For 8 elemental crystals I calculated the density and volume per atom with LDA, running the calculations in VASP. The results are in the table that follows.

| crystal | structure | density (g/cm³) | volume per atom (Å³) |
|---|---|---|---|
| Ti | Pm-3m | 4.79 | 16.58 |
| Pd | Pm-3n | 12.13 | 14.57 |
| Te | bcc | 7.94 | 26.69 |
| Fe | fcc | 9.66 | 9.60 |
| S | diamond | 2.38 | 22.37 |
| In | fcc | 7.74 | 24.64 |
| Sr | I4_1/amd | 3.04 | 47.80 |
| Cs | diamond | 1.49 | 147.87 |

- Crystals with a larger volume per atom mostly have a lower density.
- Compare Te with Ti. Although Te has the larger volume per atom, 26.69 Å³ against 16.58 Å³, its density of 7.94 g/cm³ is higher than that of Ti, 4.79 g/cm³.
- The mean atomic mass explains why Te is denser than Ti despite its larger volume per atom. It is 127.60 u for Te but only 47.87 u for Ti.
- The largest volume per atom in the table belongs to Cs, at 147.87 Å³, and the smallest to Fe, at 9.60 Å³.